For 10 crystals that contain iridium I have put together the Poisson's ratio and density of states near the Fermi level below. None of these numbers are measured. They come from PBE calculations run in Quantum ESPRESSO.

| crystal | structure | Poisson's ratio | DOS within 0.2 eV of the Fermi level (states/eV per atom) |
|---|---|---|---|
| ScIr3 | Cu3Au type | 0.29 | 1.05 |
| ZrIrSi3 | I4mm | 0.40 | 0.41 |
| MnIr | P4/mmm | 0.22 | 1.01 |
| ZrIr3 | Cu3Au type | 0.26 | 0.72 |
| LiIn2Ir | Heusler | 0.33 | 0.38 |
| TaIr3 | Cu3Au type | 0.24 | 0.37 |
| IrRu | P4/mmm | 0.22 | 0.94 |
| NbIr3 | Cu3Au type | 0.23 | 0.40 |
| HfIr3 | Cu3Au type | 0.27 | 0.72 |
| FeIr3 | Cu3Au type | 0.26 | 1.14 |

The density of states near the Fermi level does not follow the Poisson's ratio in any obvious way in this set.